Gap between filled and empty levels and maximum atomic spin moment of point defects in crystals that contain oxygen: calculated values

Calculations with r2SCAN+D3(BJ) in VASP gave the gap between filled and empty levels and maximum atomic spin moment for 13 point defects in crystals that contain oxygen, which are tabulated below.

```
crystal    crystal structure                              defect  gap between filled and empty levels (eV)  max. spin moment of an atom (μB)
AgNO2                   Imm2         O vacancy, cell of 31 atoms                                     0.414                             0.763
ZnCdH4O4                P2/m          Cu-doped, cell of 40 atoms                                     1.844                             0.678
AgCNO                   Cmcm         C vacancy, cell of 31 atoms                                     0.884                             0.644
CrO3                    Ama2                            12.5% Ta                                     1.554                             0.614
NbCl3O               P-42_1m                             12.5% N                                     0.699                             0.552
PbO                   P4/nmm                            6.25% Ag                                     0.657                             0.406
Cu2SO4                  Fddd  S-on-Cu antisite, cell of 28 atoms                                     0.157                             0.389
CaH2O2                 P-3m1           P-doped, cell of 30 atoms                                     0.000                             0.384
Mg3H4O5                P-3m1          Bi-doped, cell of 48 atoms                                     0.570                             0.329
AlClO                   Pmmn           P-doped, cell of 24 atoms                                     0.664                             0.320
SiO2                  I4/mcm           B-doped, cell of 24 atoms                                     0.345                             0.198
LiHO                  P4/nmm        Li vacancy, cell of 47 atoms                                     0.000                             0.179
Te6Br2O11               Cmcm          Al-doped, cell of 38 atoms                                     0.066                             0.109
```

A larger gap between filled and empty levels was, as a rule, accompanied by a larger maximum atomic spin moment. Against this tendency, the gap between filled and empty levels of NbCl3O with 12.5% N (0.699 eV) exceeded that of the O vacancy in AgNO2 (0.414 eV), while the maximum atomic spin moment of NbCl3O with 12.5% N, at 0.552 μB, was smaller than that of the O vacancy in AgNO2, at 0.763 μB.